We used SIESTA 5.4.2 with optB88-vdW to calculate the band gap and ionisation energy of 6 films that contain gallium, and the table summarizes what came out. The crystal structures had been relaxed beforehand with PBEsol.

| crystal | crystal structure | film | band gap (eV) | ionisation energy (eV) |
|---|---|---|---|---|
| GaIn2As3(100) | I-4m2 | 6.3 Å | 0.34 | 4.970 |
| GaInSbAs(11-20) | P3m1 | 8.6 Å | 1.08 | 4.958 |
| GaIn2P3(11-20) | P3m1 | 8.1 Å | 1.34 | 5.287 |
| Al2GaAs3(11-20) | P3m1 | 4.0 Å | 1.90 | 5.558 |
| AlGaO3(10-11) | R-3 | 12.1 Å | 2.69 | 7.253 |
| TaGaO4(110) | I4_1/amd | 6.8 Å | 3.10 | 7.743 |

There is a general tendency for the band gap to be larger where the ionisation energy is higher. A counterexample is GaIn2As3(100), whose ionisation energy (4.970 eV) is higher than that of GaInSbAs(11-20) (4.958 eV) but whose band gap (0.34 eV) is smaller than the value for GaInSbAs(11-20) (1.08 eV).